# Band gap and ionisation energy for a set of films that contain lithium

We calculated the band gap and ionisation energy of 17 films that contain lithium with PBE, using the unnamed plane-wave code. The results are collected in the table.

<table>
<tr><th>crystal</th><th>crystal structure</th><th>film</th><th>band gap (eV)</th><th>ionisation energy (eV)</th></tr>
<tr><td>Ca4LiGaAs4(010)</td><td>Cm</td><td>8.5 Å</td><td>0.5</td><td>3.8</td></tr>
<tr><td>Li2PdO2(010)</td><td>Immm</td><td>7.6 Å</td><td>0.9</td><td>4.1</td></tr>
<tr><td>LiZnP(110)</td><td>half-Heusler</td><td>10.2 Å</td><td>1.2</td><td>4.1</td></tr>
<tr><td>Li5Zn7Cu2P7(110)</td><td>–</td><td>14 Å, Cu at the surface</td><td>0.6</td><td>4.7</td></tr>
<tr><td>LiLa2RuO6(010)</td><td>P2_1/c</td><td>5.8 Å</td><td>0.6</td><td>4.8</td></tr>
<tr><td>Li2CrO3(010)</td><td>Cc</td><td>8.4 Å</td><td>0.1</td><td>4.9</td></tr>
<tr><td>LiSbSe2(010)</td><td>P2_1/m</td><td>14.4 Å</td><td>0.4</td><td>4.9</td></tr>
<tr><td>Li2S(110)</td><td>antifluorite</td><td>4.0 Å</td><td>3.4</td><td>5.2</td></tr>
<tr><td>LiCuS(11-20)</td><td>P6_3/mmc</td><td>9.7 Å</td><td>2.1</td><td>5.5</td></tr>
<tr><td>LiSiNO(100)</td><td>Pca2_1</td><td>5.2 Å</td><td>3.4</td><td>5.8</td></tr>
<tr><td>BaLi2GeS4(100)</td><td>I-42m</td><td>6.7 Å</td><td>2.7</td><td>6.1</td></tr>
<tr><td>Li3AgBrCl3(100)</td><td>I4mm</td><td>5.2 Å</td><td>3.2</td><td>6.4</td></tr>
<tr><td>LiBr(001)</td><td>rock salt</td><td>16.5 Å</td><td>4.9</td><td>6.6</td></tr>
<tr><td>Li2Nb2SeO5(10-11)</td><td>–</td><td>9 Å, Se at the surface</td><td>2.1</td><td>6.6</td></tr>
<tr><td>Li2Nb2SO5(10-11)</td><td>–</td><td>9 Å, S at the surface</td><td>2.5</td><td>7.0</td></tr>
<tr><td>LiNbO3(10-11)</td><td>R-3</td><td>4.3 Å</td><td>3.2</td><td>7.1</td></tr>
<tr><td>Li2ClF(11-20)</td><td>P3m1</td><td>14.2 Å</td><td>5.4</td><td>7.4</td></tr>
</table>

As a rule, the ionisation energy is higher where the band gap is larger, though the rule is not strict. The tendency does not hold for Li2S(110) and Li2Nb2SeO5(10-11). With 3.4 eV against 2.1 eV, Li2S(110) has the larger band gap, but with 5.2 eV against 6.6 eV, its ionisation energy is lower. Likewise, LiSiNO(100) does not follow the tendency when set beside Li2Nb2SO5(10-11). Although LiSiNO(100) has a larger band gap than Li2Nb2SO5(10-11) (3.4 eV and 2.5 eV), its ionisation energy is lower, at 5.8 eV against 7.0 eV for Li2Nb2SO5(10-11). The ionisation energy ranges from 3.8 eV for Ca4LiGaAs4(010) to 7.4 eV for Li2ClF(11-20).